The values below were calculated, not measured. They cover lattice parameter b and mean nearest-neighbour distance for 15 crystals of space group Pm that contain sulfur and were obtained with GFN1-xTB in tblite 0.8.0. Mean atomic masses were taken from the formulas and were not a result of the calculations.

```json
[
  {"crystal": "WMoSe2S2", "b (Å)": 3.2703, "mean atomic mass (u)": 83.6, "mean nearest-neighbour distance (Å)": 2.46},
  {"crystal": "W4Se5S3", "b (Å)": 3.2476, "mean atomic mass (u)": 102.2, "mean nearest-neighbour distance (Å)": 2.46},
  {"crystal": "W4Se3S5", "b (Å)": 3.2275, "mean atomic mass (u)": 94.4, "mean nearest-neighbour distance (Å)": 2.44},
  {"crystal": "WMoS4", "b (Å)": 3.2280, "mean atomic mass (u)": 68.0, "mean nearest-neighbour distance (Å)": 2.42},
  {"crystal": "W4Se7S", "b (Å)": 3.2710, "mean atomic mass (u)": 110.0, "mean nearest-neighbour distance (Å)": 2.49},
  {"crystal": "TaWMo2Se3S5", "b (Å)": 3.2378, "mean atomic mass (u)": 79.5, "mean nearest-neighbour distance (Å)": 2.46},
  {"crystal": "W2Mo2Se3S5", "b (Å)": 3.2587, "mean atomic mass (u)": 79.7, "mean nearest-neighbour distance (Å)": 2.45},
  {"crystal": "W4SeS7", "b (Å)": 3.2089, "mean atomic mass (u)": 86.6, "mean nearest-neighbour distance (Å)": 2.42},
  {"crystal": "W2Mo2Se7S", "b (Å)": 3.3111, "mean atomic mass (u)": 95.4, "mean nearest-neighbour distance (Å)": 2.52},
  {"crystal": "Nb2Mo2Se5S", "b (Å)": 3.3866, "mean atomic mass (u)": 80.5, "mean nearest-neighbour distance (Å)": 2.57},
  {"crystal": "NbMo3Se2S6", "b (Å)": 3.2594, "mean atomic mass (u)": 60.9, "mean nearest-neighbour distance (Å)": 2.46},
  {"crystal": "TaMo3Se2S6", "b (Å)": 3.2570, "mean atomic mass (u)": 68.3, "mean nearest-neighbour distance (Å)": 2.46},
  {"crystal": "W2Mo2SeS7", "b (Å)": 3.2375, "mean atomic mass (u)": 71.9, "mean nearest-neighbour distance (Å)": 2.43},
  {"crystal": "Nb2Mo2Se3S3", "b (Å)": 3.3573, "mean atomic mass (u)": 71.1, "mean nearest-neighbour distance (Å)": 2.52},
  {"crystal": "WMoSeS3", "b (Å)": 3.2472, "mean atomic mass (u)": 75.8, "mean nearest-neighbour distance (Å)": 2.44}
]
```

Where the mean nearest-neighbour distance was larger, the lattice parameter b was mostly larger too. The comparison of TaWMo2Se3S5 with W2Mo2Se3S5 ran the other way. With 2.46 Å against 2.45 Å, TaWMo2Se3S5 had the larger mean nearest-neighbour distance, yet its lattice parameter b of 3.2378 Å was smaller than the 3.2587 Å of W2Mo2Se3S5. The largest lattice parameter b was found for Nb2Mo2Se5S, at 3.3866 Å. The smallest lattice parameter b was that of W4SeS7, at 3.2089 Å. Of the crystals listed, 3 contain niobium. Their mean lattice parameter b was 3.3344 Å, that of the others 3.2502 Å.